We calculate the shear modulus, mean nearest-neighbour distance and bulk modulus of 11 crystals that contain germanium with MACE-MPA-0, using MACE 0.3.16, and collect the results in the table below.

```json
[
  {"crystal": "WSiGe (P3_212)", "shear modulus (GPa)": 136, "mean nearest-neighbour distance (Å)": 2.604, "bulk modulus (GPa)": 256.1},
  {"crystal": "NiPd2RuGe2 (P-6m2)", "shear modulus (GPa)": 23, "mean nearest-neighbour distance (Å)": 2.517, "bulk modulus (GPa)": 166.9},
  {"crystal": "Hf4Ni4Si3Ge (P-43m)", "shear modulus (GPa)": 76, "mean nearest-neighbour distance (Å)": 2.498, "bulk modulus (GPa)": 159.1},
  {"crystal": "MnGeO3 (R3c)", "shear modulus (GPa)": 74, "mean nearest-neighbour distance (Å)": 1.950, "bulk modulus (GPa)": 150.6},
  {"crystal": "ScInGe2O7 (C2)", "shear modulus (GPa)": 50, "mean nearest-neighbour distance (Å)": 1.830, "bulk modulus (GPa)": 134.2},
  {"crystal": "Ni2GeP (P-6m2)", "shear modulus (GPa)": 43, "mean nearest-neighbour distance (Å)": 2.379, "bulk modulus (GPa)": 131.5},
  {"crystal": "ZrHfGeSnO6 (R3m)", "shear modulus (GPa)": 41, "mean nearest-neighbour distance (Å)": 2.050, "bulk modulus (GPa)": 112.8},
  {"crystal": "GeSnPb7C7 (P3m1)", "shear modulus (GPa)": 16, "mean nearest-neighbour distance (Å)": 2.317, "bulk modulus (GPa)": 66.5},
  {"crystal": "Ba4Si3GeO12 (P1)", "shear modulus (GPa)": 28, "mean nearest-neighbour distance (Å)": 1.858, "bulk modulus (GPa)": 52.1},
  {"crystal": "Rb8SiGeO8 (P1)", "shear modulus (GPa)": 7, "mean nearest-neighbour distance (Å)": 2.201, "bulk modulus (GPa)": 32.7},
  {"crystal": "CaCu2GeTe4 (Aem2)", "shear modulus (GPa)": 14, "mean nearest-neighbour distance (Å)": 2.663, "bulk modulus (GPa)": 28.5}
]
```

CaCu2GeTe4 has the largest mean nearest-neighbour distance in the table, 2.663 Å, and ScInGe2O7 has the smallest, 1.830 Å. In this table the bulk modulus does not follow the mean nearest-neighbour distance in any clear way.